Calculations with PET-OMat-S in UPET yield the volume per atom and elastic constant C33 of 12 crystals that contain bismuth, which the table collects.

```
crystal             volume per atom (Å³)  C33 (GPa)
Cs5Sr2Bi3 (I4/mmm)                53.067      20.26
BaSrIn4Bi4 (P-3m1)                38.631      44.18
K3Li3Bi2 (P-6m2)                  35.092      23.67
Sn5Bi (R-3m)                      31.721      72.87
Ni2Bi3 (P-3m1)                    23.106      69.35
Sc2BiP (P6_3/mmc)                 22.548     131.25
Ni3Bi3S8 (R-3m)                   21.150     100.60
Ag5Bi (R32)                       20.034     106.19
NbSiBi (P4/nmm)                   19.931     161.29
NiRhBiAs (P3m1)                   18.147     138.74
InPd4Bi (P-6m2)                   18.067     191.82
LaRuBi2O6 (R3)                    15.378     109.69
```

Crystals with a larger volume per atom tend to have a lower elastic constant C33, though not without exception. NbSiBi and LaRuBi2O6 depart from this pattern. The volume per atom is larger for NbSiBi (19.931 Å³) than for LaRuBi2O6 (15.378 Å³), yet the elastic constant C33 of NbSiBi, at 161.29 GPa, is higher than the 109.69 GPa found for LaRuBi2O6.

Sc2BiP and Ag5Bi form a second exception: Sc2BiP has the larger volume per atom (22.548 Å³ against 20.034 Å³), yet its elastic constant C33 is higher (131.25 GPa against 106.19 GPa). Of the crystals in the table, Cs5Sr2Bi3 has the largest volume per atom, 53.067 Å³, and LaRuBi2O6 the smallest volume per atom, 15.378 Å³.